Below, 7 crystals that contain oxygen are listed together with their formation energy and mean nearest-neighbour distance. All values were computed in MACE with MACE-MPA-0.

```
crystal            formation energy (eV/atom)  mean nearest-neighbour distance (Å)
YTiO3 (P6_3/mmc)                        −3.33                                 2.05
Mg2TiO4 (Imma)                          −3.02                                 1.99
NaScZr2O6 (Fm-3m)                       −2.78                                 2.24
Y2BiO2 (I4/mmm)                         −2.77                                 2.51
Ca2Ti2S3O3 (Fmm2)                       −2.40                                 2.12
SnPbO3 (I4/m)                           −1.51                                 2.05
GaInCu2O4 (P-6m2)                       −1.33                                 1.93
```

Within this set, the formation energy gives no useful indication of the mean nearest-neighbour distance. With 2.51 Å, Y2BiO2 has the largest mean nearest-neighbour distance of all entries, whereas the mean nearest-neighbour distance of GaInCu2O4, 1.93 Å, is the smallest.